# Formation energies for a set of crystals of space group P-6m2

The formation energies of 8 crystals of space group P-6m2 were calculated with GPAW at the PBE level and are collected in the table. The mean atomic mass column is derived from the formula and is not a result of the runs.

```json
[
  {"crystal": "CsCa4AsO3", "mean atomic mass (u)": 46, "formation energy (eV/atom)": -1.883},
  {"crystal": "BaSrGe2S6", "mean atomic mass (u)": 56, "formation energy (eV/atom)": -0.888},
  {"crystal": "Al2Ga2Cu7", "mean atomic mass (u)": 58, "formation energy (eV/atom)": -0.124},
  {"crystal": "AlGa3", "mean atomic mass (u)": 59, "formation energy (eV/atom)": 0.030},
  {"crystal": "Co5CuRu", "mean atomic mass (u)": 66, "formation energy (eV/atom)": 0.107},
  {"crystal": "GaNi6Sn", "mean atomic mass (u)": 68, "formation energy (eV/atom)": -0.217},
  {"crystal": "GaFe6Bi", "mean atomic mass (u)": 77, "formation energy (eV/atom)": 0.151},
  {"crystal": "Ru4SiGe", "mean atomic mass (u)": 84, "formation energy (eV/atom)": -0.020}
]
```

The highest formation energy belongs to GaFe6Bi (0.151 eV/atom), the lowest formation energy to CsCa4AsO3 (-1.883 eV/atom). In most cases a crystal with a higher mean atomic mass also has a higher formation energy. Not every pair fits. GaNi6Sn has a mean atomic mass of 68 u and AlGa3 one of 59 u, yet the formation energy of GaNi6Sn (-0.217 eV/atom) is lower than that of AlGa3 (0.030 eV/atom).